Using the unnamed code with r2SCAN+D3(BJ), we computed lattice parameters c for 8 crystals of space group I-42d that contain tellurium. The values follow. Mean atomic masses come directly from the formulas, not from the calculations.

```
crystal,c (Å),mean atomic mass (u)
Tl2GeTe,13.1699,152
Lu2GeTe,13.1800,138
MgHgTe2,13.0226,120
AgInTe2,12.7557,119
In2GeTe,12.7525,107
GaCuTe2,11.9460,97
AlCuTe2,11.9394,86
Sc2GeTe,12.6923,73
```

- The lattice parameter c spans from 11.9394 Å for AlCuTe2 to 13.1800 Å for Lu2GeTe.
- Where the lattice parameter c is larger, the mean atomic mass is usually higher too.
- This does not hold for Lu2GeTe and Tl2GeTe. Although Lu2GeTe has the larger lattice parameter c (13.1800 Å against 13.1699 Å), its mean atomic mass of 138 u is lower than the 152 u of Tl2GeTe.